We calculated the mean nearest-neighbour distance, density of states near the Fermi level and surface energy for 6 films with (001) faces that contain iridium with PBEsol in the unnamed plane-wave code. The results are given in the table.

```
crystal        crystal structure    film  mean nearest-neighbour distance (Å)  DOS within 0.2 eV of the Fermi level (states/eV per atom)  surface energy (J/m²)
IrO2(001)                   Pa-3   7.3 Å                               1.9340                                                        0.7                    2.0
PtIrSi2(001)              P2_1/m  12.1 Å                               2.3916                                                        0.3                    2.2
Mn2PtIr(001)                C2/m   4.3 Å                               2.5475                                                        1.2                    2.2
Ir(001)                      fcc   7.7 Å                               2.6391                                                        1.5                    3.3
TiIr2WO8(001)               Immm   9.8 Å                               1.9405                                                        0.3                    1.0
CoIrSiGe(001)               P2_1   4.7 Å                               2.3045                                                        0.4                    1.6
```

Of all entries, Ir(001) had the largest mean nearest-neighbour distance (2.6391 Å) and IrO2(001) the smallest mean nearest-neighbour distance (1.9340 Å). The table showed a tendency for the surface energy to be higher in crystals whose mean nearest-neighbour distance was larger. Comparing TiIr2WO8(001) with IrO2(001) gave a counterexample. The mean nearest-neighbour distance of TiIr2WO8(001), 1.9405 Å, was larger than that of IrO2(001), 1.9340 Å, whereas its surface energy, 1.0 J/m², was lower than the 2.0 J/m² found for IrO2(001). Nearly equal mean nearest-neighbour distances did not mean similar surface energies: IrO2(001) and TiIr2WO8(001), at 1.9340 Å and 1.9405 Å, had surface energies of 2.0 J/m² and 1.0 J/m².